Results for crystals with the Heusler structure: lattice parameter a, elastic constant C44 and density

This table gives calculated values of the lattice parameter a, elastic constant C44 and density for 18 crystals with the Heusler structure. All calculations were carried out with PET-OMat-S in UPET.

\begin{tabular}{lrrr}
\hline
crystal & a (Å) & C44 (GPa) & density (g/cm³) \\
\hline
KNa2Sb & 7.810 & 14 & 2.884 \\
Sr2NdIn & 8.451 & 19 & 4.779 \\
CoAg2Sb & 6.645 & 22 & 8.975 \\
Ni2RuGe & 5.841 & 36 & 9.700 \\
Zr2HfAl & 6.948 & 52 & 7.680 \\
Al2NiAg & 6.090 & 61 & 6.484 \\
MnNi2Sb & 6.051 & 68 & 8.815 \\
LiNi2Sn & 5.989 & 70 & 7.513 \\
TiCo2Mo & 5.996 & 77 & 8.063 \\
MgNi2Sn & 6.165 & 77 & 7.381 \\
HfV2Si & 6.184 & 78 & 8.665 \\
Al2CuRh & 5.993 & 93 & 6.802 \\
LiNi2Ge & 5.666 & 99 & 7.191 \\
TaCo2Ag & 6.035 & 102 & 12.292 \\
AlGaNi2 & 5.792 & 103 & 7.318 \\
Al2NiRh & 5.909 & 104 & 6.938 \\
LiNi2Si & 5.527 & 112 & 5.997 \\
Al2CoIr & 5.890 & 121 & 9.920 \\
\hline
\end{tabular}

On the whole, the elastic constant C44 is lower where the lattice parameter a is larger. Compare HfV2Si with Ni2RuGe: HfV2Si has the larger lattice parameter a (6.184 Å against 5.841 Å) but the higher elastic constant C44 (78 GPa against 36 GPa). Of the crystals in the table, 3 contain antimony. Their mean elastic constant C44 is 35 GPa, whereas that of the rest is 80 GPa. The lattice parameter a hardly distinguishes Ni2RuGe from Al2NiRh, with 5.841 Å against 5.909 Å. The elastic constant C44, by contrast, is 36 GPa for Ni2RuGe and 104 GPa for Al2NiRh.